**Defect formation energy and maximum gap near the Fermi level of point defects in crystals that contain yttrium, calculated**

We calculated defect formation energy and maximum gap near the Fermi level for 10 point defects in crystals that contain yttrium. The runs used PBEsol in VASP. Results are in the table.

| crystal | crystal structure | defect | defect formation energy (eV) | max. gap near the Fermi level (eV) |
|---|---|---|---|---|
| Y3Sc4InN8 | Pmmm | N vacancy (next to 4 Sc and 2 Y), cell of 31 atoms | 3.464 | 0.33 |
| YSc2In2N5 | C2/m | Sc-on-In antisite, cell of 30 atoms | −4.325 | 1.28 |
| YGa3N4 | P-43m | Ga-on-Y antisite, cell of 32 atoms | 0.932 | 1.29 |
| Y2VGaO7 | Cm | Y vacancy, cell of 32 atoms | 14.336 | 1.97 |
| LaYNb2O8 | C2 | O vacancy (site 2 of 4), cell of 23 atoms | 5.834 | 2.54 |
| Y2TaNbO8 | C2 | Nb-on-Y antisite (site 1 of 2), cell of 24 atoms | 5.435 | 2.90 |
| LaYTa2O8 | C2 | Ta vacancy (site 2 of 2), cell of 23 atoms | 13.067 | 2.94 |
| LaYO3 | P3m1 | O vacancy (3-fold site), cell of 29 atoms | 6.466 | 2.95 |
| YClO | P4/nmm | Cl vacancy, cell of 23 atoms | 4.096 | 3.33 |
| YSc3O6 | R3 | Y-on-Sc antisite (site 3 of 3), cell of 40 atoms | 0.426 | 4.24 |

The defect formation energy of the Y vacancy in Y2VGaO7 is the highest in the set (14.336 eV). The defect formation energy of the Sc-on-In antisite in YSc2In2N5 is the lowest (−4.325 eV). Knowing the defect formation energy of a crystal in this table does not help predict its maximum gap near the Fermi level. The 3 crystals that contain scandium have a mean defect formation energy of −0.145 eV. The others average 7.167 eV. The defects are neutral. Their energies are for atoms exchanged with the pure elements.